Listed here are the density and volume per atom of 11 elemental crystals. Each value was computed with PBEsol+D3(BJ) in VASP.

```
crystal        density (g/cm³)  volume per atom (Å³)
Cu (Cmcm)                 9.27                 11.38
Rh (P6_3/mmc)            12.93                 13.22
Zn (fcc)                  8.05                 13.48
Ti (hcp)                  5.02                 15.83
Nb (bcc)                  9.18                 16.81
Ge (Cmmm)                 6.82                 17.68
Ga (Pm-3m)                6.45                 17.95
Li (bcc)                  0.64                 18.16
Ge (P4_32_12)             6.17                 19.54
Se (P3_121)               5.85                 22.41
Rb (I4/mmm)               1.80                 78.62
```

The volume per atom and the density tend to run opposite. A larger volume per atom usually comes with a lower density. Not every pair fits. For Ga the volume per atom is 17.95 Å³, for Ti it is 15.83 Å³, so Ga has the larger volume per atom. Its density, 6.45 g/cm³, is still higher than that of Ti, 5.02 g/cm³. The mean atomic mass of Ga is 69.7 u. That of Ti is 47.9 u. This difference makes Ga denser, even with its larger volume per atom. Density is mean atomic mass over volume per atom. Se and Li likewise do not follow the tendency. With 22.41 Å³, the volume per atom of Se is larger than the 18.16 Å³ of Li. Its density of 5.85 g/cm³ is nonetheless higher than 0.64 g/cm³. The higher density of Se comes from heavier atoms. Their mean mass is 79.0 u, against 6.9 u for Li. This outweighs the larger volume per atom of Se. Density is mean atomic mass divided by volume per atom. The density is highest for Rh (12.93 g/cm³) and lowest for Li (0.64 g/cm³).